### Volume per atom and density of crystals of space group P-3m1

The table gives the volume per atom and density calculated for 9 crystals of space group P-3m1. The calculations were performed with VASP 6.6.1 at the rev-vdW-DF2 level.

| crystal | volume per atom (Å³) | density (g/cm³) |
|---|---|---|
| GeBi2Sb2Te7 | 32.5 | 6.93 |
| Ga2Sn2Te5 | 29.4 | 6.38 |
| Mo2SnTe6 | 27.1 | 7.34 |
| Ge2Bi2Se5 | 26.1 | 6.77 |
| GeBi2Sb2S7 | 24.3 | 5.46 |
| Ti2PtSe2S4 | 19.9 | 5.35 |
| Hg2Sb2O5 | 15.2 | 8.78 |
| Cd2Sb2O5 | 14.7 | 6.86 |
| Zn2Sb2O5 | 13.2 | 6.34 |

Among the crystals considered, Hg2Sb2O5 has the highest density, at 8.78 g/cm³, while the lowest density, 5.35 g/cm³, is obtained for Ti2PtSe2S4. When the density is compared with the volume per atom, no clear pattern emerges. Density follows directly from the mean atomic mass and the volume per atom: the former, in u, is divided by the latter, in Å³, and the quotient is multiplied by 1.6605 to yield g/cm³. Averaged over the 3 crystals that contain oxygen, the density is 7.33 g/cm³. For the rest of the table, the average is 6.37 g/cm³. Down the group, the density increases monotonically: Zn2Sb2O5 6.34 g/cm³, Cd2Sb2O5 6.86 g/cm³, Hg2Sb2O5 8.78 g/cm³.